This table holds density of states near the Fermi level and mean nearest-neighbour distance for 17 single layers. The values come from r2SCAN+SOC calculations run in the unnamed plane-wave code.

| crystal | DOS within 0.2 eV of the Fermi level (states/eV per atom) | mean nearest-neighbour distance (Å) |
|---|---|---|
| TaO2 | 0.841 | 2.0700 |
| MgSiS3 | 0.309 | 2.3572 |
| ReSeS | 0.294 | 2.4248 |
| NbMoS4 | 0.410 | 2.4255 |
| TaS2 | 0.529 | 2.4699 |
| WSn3SeS7 | 0.332 | 2.4859 |
| NbSnS4 | 0.392 | 2.5103 |
| TaSeS | 0.703 | 2.5131 |
| MgSiSe3 | 0.318 | 2.5191 |
| NbSeS | 0.911 | 2.5201 |
| NbWSe4 | 0.484 | 2.5490 |
| TiSe2 | 0.176 | 2.5550 |
| ZrSnSe4 | 0.120 | 2.6957 |
| NbWTe4 | 0.586 | 2.7456 |
| MgSiTe3 | 0.376 | 2.7729 |
| TiTe2 | 0.386 | 2.7759 |
| ZrSnTe4 | 0.291 | 2.9234 |

Of all entries, NbSeS has the highest density of states near the Fermi level (0.911 states/eV per atom) and ZrSnSe4 the lowest density of states near the Fermi level (0.120 states/eV per atom). The mean nearest-neighbour distances do not follow the densities of states near the Fermi level in any recognisable pattern. A mean density of states near the Fermi level of 0.691 states/eV per atom holds for the 3 crystals that contain tantalum, compared with 0.385 states/eV per atom for the others.